Crystals of space group P3m1: computed mean nearest-neighbour distance and density

We look at 11 crystals of space group P3m1 in this table. The mean nearest-neighbour distance and density were calculated with PET-OMat-S, using UPET. The mean atomic mass is listed for comparison. It is worked out from the formula alone.

| crystal | mean nearest-neighbour distance (Å) | mean atomic mass (u) | density (g/cm³) |
|---|---|---|---|
| Cd6TeSe5 | 2.7004 | 100 | 5.4 |
| AlPt | 2.5810 | 111 | 11.9 |
| SiGe2Sn | 2.5138 | 73 | 4.7 |
| V3Pd3Pt2Ge2 | 2.5147 | 101 | 9.7 |
| SiGe4Pb3 | 2.6124 | 118 | 6.4 |
| MgHgTeSe | 2.7197 | 108 | 5.6 |
| Ga5SbAs6 | 2.5183 | 77 | 5.0 |
| Co5Ni2Cu | 2.4568 | 59 | 9.0 |
| NbVCN | 2.1475 | 42 | 6.9 |
| Si2Ge3Pb | 2.4758 | 80 | 5.3 |
| Mg2Zn3CdO6 | 2.1709 | 38 | 5.9 |

Of all crystals here, MgHgTeSe has the largest mean nearest-neighbour distance: 2.7197 Å. NbVCN has the smallest mean nearest-neighbour distance: 2.1475 Å. In most cases a larger mean nearest-neighbour distance goes with a higher mean atomic mass. Take Cd6TeSe5 and AlPt. The mean nearest-neighbour distance of Cd6TeSe5 is larger, 2.7004 Å against 2.5810 Å. But its mean atomic mass is lower, 100 u against 111 u.